## The volume per atom and density of crystals that contain niobium

The 11 crystals that contain niobium in the table below are compared by their volume per atom and density, which were computed with tblite 0.8.0 at the GFN1-xTB level. Unlike the other columns, the mean atomic mass was not calculated but taken from the formula of each crystal.

```
crystal,volume per atom (Å³),mean atomic mass (u),density (g/cm³)
NbAg7 (Im-3m),18.354,106,9.6
Nb15Ga (Pm-3m),18.121,91,8.4
Nb7Au (Im-3m),17.766,106,9.9
NbW3S8 (P6_3/mmc),16.825,75,7.4
NbSi3Ge2C2 (P3m1),15.309,43,4.7
NbMoS4 (Pmma),16.936,53,5.2
TaNbMo2S8 (Imm2),17.181,60,5.8
Nb15Sn (Pm-3m),18.684,95,8.4
NbW3SeS7 (Pm),17.026,79,7.7
NbW7 (P-4m2),17.378,172,16.5
Nb3CoS6 (P6_322),15.262,53,5.8
```

The volume per atom ranges from 15.262 Å³ for Nb3CoS6, which has the smallest volume per atom, up to 18.684 Å³ for Nb15Sn, which has the largest volume per atom. In most cases, the crystals with a larger volume per atom are also the ones whose mean atomic mass is higher, so the two properties tend to rise together. One exception can be seen when comparing Nb15Sn with NbW7. Although Nb15Sn has the larger volume per atom (18.684 Å³ against 17.378 Å³), its mean atomic mass of 95 u is lower than that of NbW7, which is 172 u. The mean volume per atom of the other crystals is 17.602 Å³, while the 5 that contain sulfur reach a mean of 16.646 Å³.

However, such calculations say nothing about whether all of these crystals can be made, and some exist only as theoretical structures.